Below are the band gap and effective hole mass of 17 crystals of four elements. They were calculated with rSCAN. The program was VASP 6.6.1. Before these calculations, the structures were relaxed with another method. That method was PBEsol. The formula of each crystal gives its mean atomic mass. No calculation is involved in that value.

```
crystal      structure  band gap (eV)  hole mass (mₑ)  mean atomic mass (u)
CaZnC2O6           R-3           4.71            2.25                  22.5
Mg2SiGeO6           R3           5.43            2.18                  24.5
Al2BAsP2          P3m1           1.31            0.29                  33.6
LaYAl2O6         Fm-3m           3.64            0.81                  37.8
Li2TaNbO6          R-3           3.29            1.72                  38.4
Ca12SiGe3O4       Pmm2           0.32            0.09                  39.5
CaTi2PbO6         Imm2           2.10            1.37                  43.9
Zr2HfSnO8          P-1           3.22            1.83                  50.6
LuV2BiO8           I-4           2.55            1.50                  51.2
Sr2TiPbO6         P4mm           1.22            1.46                  52.6
ZrHfSn2O8          P-1           3.27            1.70                  52.9
AlFeBi2S6           R3           0.36            1.00                  69.3
HfSnPb3O7         I4mm           2.43            1.15                  85.9
Ge2SnTe2Se        P3m1           0.44            0.07                  99.7
Cd4Pb2Se3S3       P3m1           1.39            1.11                  99.8
AgBi2S3Br       P2_1/m           0.92            0.56                 100.3
AgBiTeSe           R3m           0.74            0.29                 130.9
```

- No crystal in the table has an effective hole mass above that of CaZnC2O6, which is 2.25 mₑ. None has an effective hole mass below that of Ge2SnTe2Se, which is 0.07 mₑ.
- Crystals with a larger effective hole mass mostly have a larger band gap as well.
- Sr2TiPbO6 and LaYAl2O6 form an exception. Sr2TiPbO6 has the larger effective hole mass of the two, with 1.46 mₑ against 0.81 mₑ. Its band gap, however, is smaller, with 1.22 eV against 3.64 eV.
- Of the crystals in the table, 11 contain oxygen. For these, the effective hole mass averages 1.46 mₑ. For the rest, it averages 0.55 mₑ.